We calculate the band gaps of 6 crystals that contain tellurium with evGW0@r2SCAN, using VASP, and collect the results in the table below. The crystal structures stem from an earlier relaxation with HSE06. Unlike the other columns, the mean atomic mass results from the formula alone.

| crystal | band gap (eV) | mean atomic mass (u) |
|---|---|---|
| Ge3PbTe4 (R3m) | 0.9 | 116.94 |
| CdAg2SnTe3S (Cc) | 0.3 | 107.71 |
| CdAg2SnTe3S (P1) | 0.7 | 107.71 |
| GaInAg2TeSe3 (P1) | 1.0 | 95.60 |
| Al2Ag2TeSe3 (C2) | 2.4 | 79.28 |
| Mg4Te3S (Cm) | 3.4 | 64.01 |

Among the crystals, Mg4Te3S reaches the largest band gap with 3.4 eV, while CdAg2SnTe3S (Cc) shows the smallest band gap with 0.3 eV. Sorting by band gap, we find that the mean atomic mass mostly falls as the band gap rises. A case that does not fit is the comparison of Ge3PbTe4 (band gap 0.9 eV, mean atomic mass 116.94 u) with CdAg2SnTe3S (Cc) (band gap 0.3 eV, mean atomic mass 107.71 u), where the larger band gap is accompanied by a higher mean atomic mass.